In what follows, 11 crystals that contain carbon are compared by their minimum direct gap, formation energy and mean nearest-neighbour distance, all calculated with LDA in CP2K 2026.2.

| crystal | structure | minimum direct gap (eV) | formation energy (eV/atom) | mean nearest-neighbour distance (Å) |
|---|---|---|---|---|
| Si3CO8 | P3m1 | 5.33 | −2.367 | 1.4913 |
| CaCN2 | R-3m | 4.19 | −1.122 | 1.5264 |
| Si2SnCO8 | P-4m2 | 3.51 | −1.908 | 1.5203 |
| MgZn3C4N8 | R-3m | 2.57 | −0.364 | 1.4573 |
| Al4C3 | R-3m | 2.11 | −0.109 | 1.9413 |
| Mg2C | antifluorite | 1.94 | 0.612 | 2.3356 |
| GeSiC2 | P-4m2 | 1.86 | 0.066 | 1.8957 |
| Al2CS | R3m | 1.73 | −0.012 | 1.9910 |
| Si13C | R3 | 1.26 | 0.055 | 2.1722 |
| Si5Ge2SnC4 | R3 | 1.11 | 0.295 | 1.9923 |
| SnPbSeC | R3m | 0.78 | 0.618 | 2.3872 |

Of the crystals listed, Si3CO8 has the largest minimum direct gap, 5.33 eV, and SnPbSeC the smallest, 0.78 eV. Crystals with a higher formation energy mostly have a smaller minimum direct gap. An exception appears with Mg2C and Si13C. Although Mg2C has the higher formation energy (0.612 eV/atom against 0.055 eV/atom), its minimum direct gap of 1.94 eV is larger than the 1.26 eV of Si13C.

Calculations of this kind do not show whether all of these crystals can be made, and some of them exist only on paper.